**Formation energy and Fermi velocity calculated for crystals of two elements**

Calculated values of the formation energy and Fermi velocity are reported for 15 crystals of two elements. All calculations were performed with the unnamed code at the r2SCAN+D3(BJ) level.

| crystal | formation energy (eV/atom) | mean Fermi velocity (×10⁵ m/s) |
|---|---|---|
| TiSe2 (R-3m) | -1.292 | 3.57 |
| TaC (rock salt) | -0.753 | 10.06 |
| ZrSe2 (fluorite) | -1.236 | 2.81 |
| CuIr (R-3m) | 0.101 | 4.03 |
| V2Sn (I4/mmm) | -0.115 | 3.41 |
| AgSe (zinc blende) | 0.119 | 5.19 |
| ThAg2 (P6/mmm) | -0.148 | 4.64 |
| IrO2 (fluorite) | -0.488 | 4.68 |
| YBr (P-3m1) | -1.500 | 2.02 |
| TiTa (Cmmm) | 0.076 | 3.67 |
| VS2 (CdI2 type) | -1.074 | 3.11 |
| MoN (zinc blende) | -0.137 | 4.02 |
| LiAg (CsCl type) | -0.175 | 10.76 |
| MoN (WC type) | -0.461 | 6.51 |
| TiV (Cmmm) | 0.141 | 3.10 |

The highest formation energy is found for TiV (0.141 eV/atom), the lowest for YBr (-1.500 eV/atom). A clear connection between formation energy and Fermi velocity cannot be established from these data.